**Films with (110) faces: surface energy, density of states near the Fermi level and work function**

Listed are 16 films with (110) faces with their surface energy, density of states near the Fermi level and work function, as calculated with r2SCAN in GPAW.

```
crystal,crystal structure,film,surface energy (J/m²),DOS within 0.2 eV of the Fermi level (states/eV per atom),work function (eV)
Ir(110),fcc,8.1 Å,3.1,1.149,4.9
NbMo(110),CsCl type,13.6 Å,2.7,0.793,4.5
RuMoSi(110),half-Heusler,4.1 Å,2.4,0.719,4.3
TiTaRu2(110),P4/mmm,4.3 Å,2.3,0.767,4.4
TiTaSi2Ge2(110),F222,8.5 Å,2.2,0.562,4.2
Al3Ru2(110),I4/mmm,6.5 Å,2.2,0.493,4.6
NiH(110),rock salt,3.9 Å,1.9,0.924,4.4
Zr2Cu(110),I4/mmm,11.3 Å,1.8,0.959,3.8
Mo6C5(110),C2/m,13.2 Å,1.8,0.409,3.9
Pd8Mo(110),I4/mmm,11.6 Å,1.6,0.883,4.8
WAs(110),I4_1md,5.9 Å,1.3,0.531,4.5
NiSi(110),Pmmn,8.8 Å,1.0,0.233,4.8
NiPdSi2(110),Pmm2,6.8 Å,0.9,0.304,4.8
SnAs(110),rock salt,16.2 Å,0.5,0.380,4.7
PdSn4(110),Ccce,8.4 Å,0.5,0.390,4.3
GaSnTe2(110),P4/mmm,6.1 Å,0.1,0.469,4.5
```

The highest density of states near the Fermi level, 1.149 states/eV per atom, belongs to Ir(110), the lowest, 0.233 states/eV per atom, to NiSi(110). The density of states near the Fermi level broadly follows the surface energy: crystals whose surface energy is higher mostly have a higher density of states near the Fermi level. The tendency does not hold for RuMoSi(110) and Zr2Cu(110): the surface energy of RuMoSi(110) is higher (2.4 J/m² against 1.8 J/m²), while its density of states near the Fermi level is lower (0.719 states/eV per atom against 0.959 states/eV per atom). The mean density of states near the Fermi level is 0.413 states/eV per atom for the 3 crystals that contain tin and 0.671 states/eV per atom for the remainder.